Summary of substitution energy and change in volume per atom for point defects in crystals that contain chlorine

All values in the table are calculated. They cover the substitution energy and change in volume per atom of 8 point defects in crystals that contain chlorine and come from PET-OMat-S+D3(BJ) runs in UPET 0.3.1.

```json
[
  {"crystal": "RbK2Cl3", "crystal structure": "I4/mmm", "defect": "Br-doped, cell of 30 atoms", "substitution energy (eV)": 0.510, "change in volume (%)": 1.085},
  {"crystal": "Bi2BrClO2", "crystal structure": "P4mm", "defect": "Pb-doped, cell of 24 atoms", "substitution energy (eV)": 0.642, "change in volume (%)": 1.254},
  {"crystal": "CsICl2", "crystal structure": "R-3m", "defect": "Te-doped, cell of 32 atoms", "substitution energy (eV)": 1.317, "change in volume (%)": -0.328},
  {"crystal": "Ti2BrN2Cl", "crystal structure": "R3m", "defect": "Se-doped, cell of 24 atoms", "substitution energy (eV)": 2.113, "change in volume (%)": 0.119},
  {"crystal": "Na4AgCl5", "crystal structure": "Immm", "defect": "S-doped, cell of 30 atoms", "substitution energy (eV)": 2.434, "change in volume (%)": 0.039},
  {"crystal": "Rb3BrCl2", "crystal structure": "P-6m2", "defect": "S-doped, cell of 24 atoms", "substitution energy (eV)": 2.919, "change in volume (%)": -0.592},
  {"crystal": "KCl", "crystal structure": "rock salt", "defect": "Te-doped, cell of 32 atoms", "substitution energy (eV)": 3.985, "change in volume (%)": 3.163},
  {"crystal": "MgCl2", "crystal structure": "CdI2 type", "defect": "Ag-doped, cell of 27 atoms", "substitution energy (eV)": 4.846, "change in volume (%)": 1.069}
]
```

The substitution energy ranges from 0.510 eV for Br-doped RbK2Cl3 to 4.846 eV for Ag-doped MgCl2. The change in volume per atom and the substitution energy do not appear to be related here in any clear way. For Br-doped RbK2Cl3 and Ag-doped MgCl2 the change in volume per atom is almost equal (1.085 %, 1.069 %), whereas the substitution energy is 0.510 eV for one and 4.846 eV for the other. All defects are neutral, with energies given for atoms exchanged with the pure elements.